Table of volume per atom and density for 8 crystals of space group Imma. The calculations were done in MACE with MACE-MPA-0. The mean atomic mass is not a calculated result. It follows directly from the formula.

| crystal | volume per atom (Å³) | mean atomic mass (u) | density (g/cm³) |
|---|---|---|---|
| FeCoSi4 | 13.00 | 38 | 4.835 |
| In2PTe | 29.34 | 97 | 5.493 |
| KHg2 | 34.47 | 147 | 7.069 |
| YCoCu | 15.87 | 70 | 7.374 |
| AlCuRu | 13.04 | 64 | 8.131 |
| FeCo | 11.63 | 57 | 8.197 |
| TiNbCoRu | 14.69 | 75 | 8.497 |
| W2Si3Ge | 13.93 | 87 | 10.422 |

KHg2 comes out with the largest volume per atom, 34.47 Å³. The smallest volume per atom belongs to FeCo, at 11.63 Å³. There is a general tendency for a higher mean atomic mass to come with a larger volume per atom. Compare W2Si3Ge with YCoCu: mean atomic mass is 87 u and 70 u, volume per atom is 13.93 Å³ and 15.87 Å³. So W2Si3Ge has the higher mean atomic mass but the smaller volume per atom.